## Band gap and ionisation energy for a set of films with (100) faces that contain oxygen

For 12 films with (100) faces that contain oxygen, we calculated the band gap and ionisation energy with PBEsol, using Quantum ESPRESSO 7.5. The results are collected in the table.

| crystal | crystal structure | film | band gap (eV) | ionisation energy (eV) |
|---|---|---|---|---|
| SrO2(100) | – | 10 Å, O at the surface | 2.490 | 4.04 |
| CaLaAlO4(100) | I4mm | 5.6 Å | 2.177 | 4.04 |
| MgZn4O5(100) | I-4 | 3.6 Å | 1.486 | 6.38 |
| Nb2O5(100) | C2/m | 12.9 Å | 1.199 | 5.80 |
| ScAl3O6(100) | – | 12 Å, Sc at the surface | 4.511 | 6.61 |
| NaSbO3(100) | Pnma | 8.2 Å | 0.997 | 6.26 |
| Sr2ZrHfO6(100) | I4/m | 11.5 Å | 3.944 | 6.03 |
| SnO2(100) | P4_2/mnm | 4.8 Å | 1.810 | 8.05 |
| MgTaNbO6(100) | P-42_1m | 7.1 Å | 2.794 | 7.95 |
| Sr2SeO3(100) | – | 10 Å, Se at the surface | 1.362 | 5.04 |
| GeSnO4(100) | Pmn2_1 | 9.2 Å | 0.513 | 6.70 |
| YScO3(100) | C2/m | 17.5 Å | 3.739 | 5.98 |

The band gap and the ionisation energy vary here without any evident relation to each other. Among the crystals in the table, 3 contain strontium. Their mean ionisation energy is 5.04 eV, compared with 6.42 eV for all others.